### Crystals of four elements and their density and formation energy

We calculated the density and formation energy of 11 crystals of four elements with PBE, using VASP 6.6.1, and the results are collected in the table.

```
crystal     structure  density (g/cm³)  formation energy (eV/atom)
Y4AlInN6         Pmmm            5.926                       -1.16
Sr2AlIn2Pb       P3m1            5.727                       -0.35
Au2P3TeI2          Pm            6.311                        0.04
YAl2BiO6        I-42m            6.973                       -2.66
Mn2Pb2AsP        P4mm            8.279                       -0.10
HfTaMoC3         C2/m           12.006                       -0.54
ZnAl2PbO6       P-6m2            5.873                       -1.46
NbRuCN           P3m1            8.462                       -0.12
Sc2Ru2SiGe     Pmn2_1            6.548                       -0.79
Sc2Ga2PN3      I4/mmm            4.910                       -0.66
VBi2SbO8          I-4            7.279                       -1.62
```

Between the density and the formation energy there is no clear relation in this table. Of all the crystals listed, HfTaMoC3 has the highest density (12.006 g/cm³) and Sc2Ga2PN3 the lowest (4.910 g/cm³).